# Fermi velocities of crystals of four elements

The table below holds 12 crystals of four elements. Its columns give the Fermi velocities. The values come from calculations with PBE in SIESTA. The atomic positions and cells had already been relaxed with r2SCAN. The column for mean atomic mass comes from the chemical formula alone.

| crystal | structure | mean Fermi velocity (×10⁵ m/s) | mean atomic mass (u) |
|---|---|---|---|
| SrGeCO | P3m1 | 2.010 | 47 |
| TiCuIrW | P4mm | 2.521 | 122 |
| WMoSiC | Pmm2 | 3.840 | 80 |
| GePbCO | P3m1 | 2.953 | 77 |
| TiCuRuW | P4mm | 3.732 | 99 |
| TiWSiC | Pmm2 | 2.597 | 68 |
| TiCuRhW | P4mm | 2.679 | 100 |
| TiCuPtW | P4mm | 2.144 | 123 |
| BaGeCO | P3m1 | 2.307 | 59 |
| TaWSiC | Pmm2 | 4.002 | 101 |
| ScNbCS | R3m | 3.125 | 45 |
| NbWSiC | Pmm2 | 3.997 | 79 |

- The highest Fermi velocity in the table is that of TaWSiC. The lowest is that of SrGeCO.
- The Fermi velocity does not follow the mean atomic mass in any clear way. Neither rises nor falls with the other.
- The mean atomic mass of TiCuRhW is 100 u, and that of TaWSiC is 101 u. These are close. The Fermi velocity is not: 2.679 ×10⁵ m/s for TiCuRhW, 4.002 ×10⁵ m/s for TaWSiC.
- Among the crystals that contain silicon, 4 in all, the mean Fermi velocity is 3.609 ×10⁵ m/s. Among the remaining ones it is 2.684 ×10⁵ m/s.